### A table of electron affinity and ionisation energy for films that contain antimony

For 8 films that contain antimony we list here the electron affinity and ionisation energy, which were obtained from calculations with PBEsol, carried out in VASP 6.6.1. All structures had first been relaxed with PBE, and the present calculations were carried out on these relaxed structures.

| crystal | crystal structure | film | electron affinity (eV) | ionisation energy (eV) |
|---|---|---|---|---|
| GaIn2Sb2As(11-20) | P3m1 | 9.0 Å | 4.00 | 4.7 |
| Li3Sb(110) | Fm-3m | 18.5 Å | 3.06 | 3.9 |
| Li4CuAgSb2(11-20) | R3m | 11.5 Å | 3.51 | 3.6 |
| AlIn4Sb3As2(11-20) | R3m | 9.0 Å | 4.05 | 4.8 |
| BaSb2O6(11-20) | P-31m | 10.8 Å | 4.89 | 7.0 |
| B2SbP(110) | – | 8 Å, P at the surface | 4.80 | 4.9 |
| AlGa2SbAs2(100) | I-4m2 | 6.3 Å | 4.81 | 4.8 |
| In5Sb3P2(110) | – | 12 Å, P at the surface | 4.52 | 4.8 |

The ionisation energy and the electron affinity tend to go together: where the ionisation energy is higher, the electron affinity is mostly larger as well. A departure from this tendency is seen for Li3Sb(110) and Li4CuAgSb2(11-20). Of the two, Li3Sb(110) has the higher ionisation energy, 3.9 eV compared with 3.6 eV, whereas its electron affinity, 3.06 eV, is smaller than the 3.51 eV of Li4CuAgSb2(11-20). The electron affinities range from 3.06 eV for Li3Sb(110) up to 4.89 eV for BaSb2O6(11-20).